Below are birefringence, electronic permittivity and minimum direct gap of 11 crystals of three elements. None of the values is measured. They were computed in Quantum ESPRESSO with LDA. The geometries are PBEsol-relaxed. Mean atomic mass is derived from the formula. It is not an output of the calculations.

| crystal | structure | birefringence, extraordinary less ordinary index | electronic relative permittivity | mean atomic mass (u) | minimum direct gap (eV) |
|---|---|---|---|---|---|
| Ba3SeS2 | P-6m2 | 0.0761 | 5.29 | 92.5 | 2.050 |
| Ca3SeS2 | P-6m2 | 0.0656 | 5.53 | 43.9 | 2.390 |
| HfTiO4 | I-4m2 | -0.1437 | 5.39 | 48.4 | 2.487 |
| BaSb2O6 | P-31m | -0.1529 | 3.55 | 53.0 | 3.112 |
| BaZrO3 | cubic perovskite | 0.0000 | 4.92 | 55.3 | 3.332 |
| Si5GeN8 | F-43m | 0.0000 | 5.46 | 23.2 | 3.454 |
| BaBrF | P4/nmm | -0.0231 | 3.39 | 78.7 | 4.567 |
| YClO | P4/nmm | -0.0610 | 4.45 | 46.8 | 4.814 |
| Cs3AlF6 | Fm-3m | 0.0000 | 2.34 | 54.0 | 6.313 |
| LiAlO2 | R-3m | -0.0541 | 3.11 | 16.5 | 6.537 |
| Cs2SiF6 | Fm-3m | 0.0000 | 2.07 | 45.3 | 7.019 |

The trend is negative. A larger minimum direct gap usually comes with a lower electronic permittivity. Compare Si5GeN8 with Ba3SeS2. The minimum direct gap of Si5GeN8 is larger, at 3.454 eV against 2.050 eV. The electronic permittivity of Si5GeN8 is higher, at 5.46 against 5.29. This breaks the trend. Ca3SeS2 has the highest electronic permittivity in the table: 5.53. Cs2SiF6 has the lowest: 2.07.